Calculated quantities: formation energy and volume per atom. Set: 12 crystals of space group I4mm. Method: PBE. Program: VASP.

| crystal | formation energy (eV/atom) | volume per atom (Å³) |
|---|---|---|
| Pt6SbP | −0.11 | 16.6 |
| ZrWSe5 | −0.27 | 41.3 |
| CoNiRuSi6 | −0.38 | 13.7 |
| Al6Ni2PtRh2Ir | −0.88 | 13.3 |
| Hf4Mo3C3N4 | −0.78 | 11.4 |
| ScGaInAs3 | −0.42 | 22.5 |
| ReMo2TeO12 | −1.51 | 14.0 |
| Pr2Ni3Sn6 | −0.45 | 23.1 |
| YScGaN3 | −1.10 | 12.5 |
| K2WBr5Cl | −1.12 | 32.0 |
| YGa3FeGe | −0.40 | 18.1 |
| Co3NiRu | 0.20 | 11.7 |

From these data, no systematic connection between volume per atom and formation energy can be stated. The highest formation energy in the table belongs to Co3NiRu (0.20 eV/atom), the lowest to ReMo2TeO12 (−1.51 eV/atom).